Summary of minimum direct gap and shear modulus for crystals of two elements

For 6 crystals of two elements, the minimum direct gap and shear modulus were calculated with MS2 in VASP. The results are given in the following table. The mean atomic mass is included for reference. It is determined by the formula, not by the calculations.

| crystal | mean atomic mass (u) | minimum direct gap (eV) | shear modulus (GPa) |
|---|---|---|---|
| MgTe (wurtzite) | 75.95 | 3.2 | 13.26 |
| GaN (rock salt) | 41.87 | 3.0 | 157.06 |
| MgTe (NiAs type) | 75.95 | 2.6 | 23.12 |
| GaN (wurtzite) | 41.87 | 2.1 | 113.91 |
| ScN (rock salt) | 29.48 | 1.2 | 173.24 |
| GaAs (zinc blende) | 72.32 | 1.0 | 37.90 |

The highest shear modulus in the table belongs to ScN (173.24 GPa). The lowest belongs to MgTe (wurtzite) (13.26 GPa). The shear modulus tends to decrease as the mean atomic mass increases. Crystals whose mean atomic mass is higher mostly show a lower shear modulus. The 3 crystals that contain nitrogen have a mean shear modulus of 148.07 GPa, compared with 24.76 GPa for the remaining crystals.